Calculated substitution energy, distance to the site's neighbours and density of states near the Fermi level of magnesium-doped crystals

This table contains calculated substitution energy, distance to the site's neighbours and density of states near the Fermi level for 7 magnesium-doped crystals. Method: PBE. Code: unnamed code.

| crystal | crystal structure | defect | substitution energy (eV) | mean distance to neighbours (Å) | DOS within 0.4 eV of the Fermi level (states/eV per atom) |
|---|---|---|---|---|---|
| Ti3Co2NiSi3 | Amm2 | Mg-doped, cell of 36 atoms | 1.597 | 2.85 | 0.7 |
| InCoCuSb | Pmn2_1 | Mg-doped, cell of 32 atoms | 0.013 | 2.69 | 0.6 |
| La3ScGe3 | P-6m2 | Mg-doped, cell of 28 atoms | −0.084 | 2.68 | 0.6 |
| In4CuAg | I422 | Mg-doped, cell of 24 atoms | 0.083 | 2.94 | 0.4 |
| AlAg6Bi | Pmm2 | Mg-doped, cell of 32 atoms | −0.451 | 2.99 | 0.3 |
| InAg3O2 | R-3m | Mg-doped, cell of 24 atoms | −1.671 | 1.89 | 0.2 |
| Al2In6AsN7 | Cm | Mg-doped, cell of 32 atoms | −1.523 | 2.12 | 0.0 |

A higher substitution energy mostly goes with a higher density of states near the Fermi level in these crystals. A deviation: Mg-doped In4CuAg has substitution energy 0.083 eV and density of states near the Fermi level 0.4 states/eV per atom, while Mg-doped La3ScGe3 has substitution energy −0.084 eV and density of states near the Fermi level 0.6 states/eV per atom. Although the substitution energy of Mg-doped In4CuAg is higher, its density of states near the Fermi level is lower. Of the crystals listed, Mg-doped Ti3Co2NiSi3 has the highest substitution energy (1.597 eV) and Mg-doped InAg3O2 the lowest (−1.671 eV). Crystals that contain indium (4 in the table) average −0.774 eV in substitution energy, against 0.354 eV for the others.